## Work function and mean nearest-neighbour distance across films that contain cobalt

For 9 films that contain cobalt, PBEsol calculations in VASP yield the work function and mean nearest-neighbour distance shown in the table.

```
crystal	crystal structure	film	work function (eV)	mean nearest-neighbour distance (Å)
Co4Rh(010)	Immm	7.0 Å	4.8	2.3929
CoNiAs2(11-20)	–	7 Å, Co at the surface	5.0	2.2914
FeCoSi4(110)	–	8 Å, Co at the surface	4.9	2.2922
InCo2Sb(100)	P2_1	9.9 Å	4.2	2.5015
CoNi3B2(110)	Fmm2	5.4 Å	4.9	2.0158
TiCo(110)	CsCl type	12.5 Å	4.2	2.4795
Co3Ag2Pd(11-20)	–	8 Å, Pd at the surface	4.6	2.4410
Mn2CoPd(110)	P4/mmm	4.1 Å	4.7	2.4364
MnCo3(001)	–	8 Å, Mn at the surface	5.1	2.4317
```

The mean nearest-neighbour distance and the work function mostly move in opposite directions across the table. The trend fails for MnCo3(001) against CoNi3B2(110): MnCo3(001) leads in mean nearest-neighbour distance (2.4317 Å against 2.0158 Å), but its work function is larger (5.1 eV against 4.9 eV). The mean nearest-neighbour distance ranges from 2.0158 Å for CoNi3B2(110) up to 2.5015 Å for InCo2Sb(100).